Crystals of three elements: band gaps from calculation

We calculated the band gaps of 10 crystals of three elements using r2SCAN as implemented in GPAW 26.7.0. The table below collects the values. Before these calculations, the crystal structures had been relaxed with PBEsol. No calculation was needed for the mean atomic mass, which followed from each formula.

| crystal | structure | band gap (eV) | mean atomic mass (u) |
|---|---|---|---|
| Ba2ZrO4 | I4/mmm | 3.63 | 61.4 |
| KLaS2 | R-3m | 3.00 | 60.5 |
| Ca6ZrO8 | Fm-3m | 4.66 | 30.6 |
| InTlS2 | I4/mcm | 1.06 | 95.8 |
| NbCu3Se4 | P-43m | 1.52 | 74.9 |
| In4CuAg | I422 | 0.00 | 105.1 |
| HfPtSi | Pnma | 0.00 | 133.9 |
| La2CdRh2 | P4/mbm | 0.00 | 119.2 |
| V3Si4As2 | C222 | 0.00 | 46.1 |
| Al5GaN6 | P3m1 | 4.17 | 24.1 |

The band gap and the mean atomic mass tended to move in opposite directions in this table. The tendency did not hold for NbCu3Se4 and V3Si4As2. Although NbCu3Se4 had the larger band gap, 1.52 eV against 0.00 eV, its mean atomic mass was higher (74.9 u against 46.1 u).